The table lists the band gap and surface energy of 16 films with (110) faces, calculated with r2SCAN in GPAW.

| crystal | crystal structure | film | band gap (eV) | surface energy (J/m²) |
|---|---|---|---|---|
| Li3ICl2(110) | I4/mmm | 8.2 Å | 5.62 | 0.054 |
| Cs2SiF6(110) | Fm-3m | 6.3 Å | 7.41 | 0.177 |
| InAgSe2(110) | I-42d | 4.3 Å | 2.23 | 0.309 |
| SrC2(110) | I4/mmm | 5.8 Å | 2.35 | 0.406 |
| InAs(110) | zinc blende | 4.3 Å | 1.85 | 0.476 |
| MgSe(110) | zinc blende | 10.5 Å | 3.33 | 0.545 |
| ZnS(110) | zinc blende | 5.7 Å | 2.84 | 0.589 |
| SiGeO4(110) | C222_1 | 5.0 Å | 5.11 | 0.693 |
| NaF(110) | rock salt | 11.3 Å | 5.79 | 0.744 |
| SrSe(110) | rock salt | 6.6 Å | 1.56 | 0.869 |
| Ba2CaMoO6(110) | Fm-3m | 5.9 Å | 2.83 | 0.971 |
| Nb2VCN2(110) | I4/mmm | 4.3 Å | 0.00 | 1.335 |
| ScH2(110) | fluorite | 6.7 Å | 0.00 | 1.345 |
| AlNiCu(110) | I4mm | 10.3 Å | 0.00 | 1.617 |
| HfSi2C3(110) | Cmc2_1 | 14.9 Å | 0.67 | 2.245 |
| YN(110) | rock salt | 8.6 Å | 0.19 | 2.542 |

Crystals with a higher surface energy mostly have a smaller band gap. NaF(110) and InAgSe2(110) are an exception. With 0.744 J/m² against 0.309 J/m², NaF(110) has the higher surface energy, yet its band gap of 5.79 eV is larger than the 2.23 eV of InAgSe2(110). Of all entries, YN(110) has the highest surface energy (2.542 J/m²) and Li3ICl2(110) the lowest surface energy (0.054 J/m²).